Computed maximum atomic spin moment and gap between filled and empty levels for nitrogen interstitials

All entries in the table come from PBEsol calculations in the unnamed code and give the maximum atomic spin moment and gap between filled and empty levels of 13 nitrogen interstitials.

```
crystal     crystal structure                            defect  max. spin moment of an atom (μB)  gap between filled and empty levels (eV)
Ge3N4                  P6_3/m  N interstitial, cell of 43 atoms                              0.38                                      0.70
Sc3AlIn2N6               P31m  N interstitial, cell of 37 atoms                              0.19                                      0.27
ScInN2                     Cm  N interstitial, cell of 37 atoms                              0.17                                      0.29
Si3N4                   I-43d  N interstitial, cell of 29 atoms                              0.22                                      0.10
GaAlN2                  P-4m2  N interstitial, cell of 33 atoms                              0.30                                      0.78
MnTe                   Cmc2_1  N interstitial, cell of 33 atoms                              4.06                                      0.52
Hf3N4                   I-43d  N interstitial, cell of 29 atoms                              0.17                                      0.00
Sc2Ga5InN8              P-42m  N interstitial, cell of 33 atoms                              0.19                                      0.62
ScAlN2                   P3m1  N interstitial, cell of 37 atoms                              0.19                                      0.28
AlN                  wurtzite  N interstitial, cell of 49 atoms                              0.26                                      0.51
Sc2GaIn2N5                R3m  N interstitial, cell of 31 atoms                              0.13                                      0.00
ScAl2GaN4                  Pm  N interstitial, cell of 33 atoms                              0.19                                      0.38
HC2N3                  Cmc2_1  N interstitial, cell of 49 atoms                              0.25                                      0.54
```

A larger maximum atomic spin moment mostly goes with a larger gap between filled and empty levels, though not in every case. Compared with the N interstitial in ScInN2, the N interstitial in Si3N4 has a larger maximum atomic spin moment (0.22 μB versus 0.17 μB) and yet a smaller gap between filled and empty levels (0.10 eV versus 0.29 eV). The same kind of exception is seen for the N interstitial in AlN relative to the N interstitial in Sc2Ga5InN8. The maximum atomic spin moment of the N interstitial in AlN is larger at 0.26 μB versus 0.19 μB, yet its gap between filled and empty levels of 0.51 eV is smaller than the 0.62 eV found for the N interstitial in Sc2Ga5InN8.